# Table of surface energy and mean nearest-neighbour distance for films that contain indium

The table lists surface energy and mean nearest-neighbour distance for 9 films that contain indium, all calculated with PET-MAD-S 1.6 in UPET.

```
crystal,crystal structure,film,surface energy (J/m²),mean nearest-neighbour distance (Å)
Sc3In(111),Cu3Au type,7.7 Å,1.32,3.17
LaInPt(10-10),P-62m,20.2 Å,1.17,2.91
ScIn3(111),Cu3Au type,10.3 Å,0.73,3.10
InP(110),zinc blende,12.5 Å,0.72,2.53
Ga4InP5(010),Cm,3.9 Å,0.67,2.31
Al2InAsP2(11-20),P3m1,4.0 Å,0.67,2.35
NaInSe2(11-20),R-3m,7.9 Å,0.36,2.69
GaInSbN(11-20),R3m,3.9 Å,0.29,2.10
GaInS3(10-10),R32,5.6 Å,0.09,2.29
```

Sc3In(111) has the highest surface energy of the set, 1.32 J/m², while the lowest surface energy is that of GaInS3(10-10), 0.09 J/m². Set side by side, surface energy and mean nearest-neighbour distance mostly move in the same direction, a higher surface energy going with a larger mean nearest-neighbour distance.

Not every pair follows the tendency. The surface energy of Ga4InP5(010) is higher than that of NaInSe2(11-20) (0.67 J/m² versus 0.36 J/m²), while its mean nearest-neighbour distance of 2.31 Å is smaller than the 2.69 Å of NaInSe2(11-20). Among the 3 crystals that contain gallium, the mean surface energy comes to 0.35 J/m², while the others have a mean of 0.83 J/m².